For this entry we calculated the formation energy and net spin moment per atom of 8 crystals that contain platinum, using PBE as implemented in SIESTA 5.4.2.

```
crystal              formation energy (eV/atom)  net moment per atom (μB)
CrFePt2P2 (P-62m)                         -0.27                     0.820
Mn2ZnPt (P4/mmm)                          -0.23                     0.000
MnFeNi5Pt (Immm)                          -0.16                     1.254
Mn2Fe3Ni3Pt4 (Amm2)                       -0.15                     1.625
Fe2Ni5Pt (Pmmm)                           -0.13                     1.215
MnCuPt (P3m1)                             -0.05                     1.318
FeNi4Cu2Pt (P4mm)                         -0.04                     0.663
PtMoPb2H12 (C2/m)                          0.27                     0.141
```

Of all the entries, Mn2Fe3Ni3Pt4 has the largest net spin moment per atom, at 1.625 μB, and Mn2ZnPt has the smallest, at 0.000 μB. Knowing the formation energy of a crystal here does not tell you much about its net spin moment per atom. Averaged over the 5 crystals that contain iron, the net spin moment per atom is 1.115 μB, compared with 0.486 μB for the remaining ones.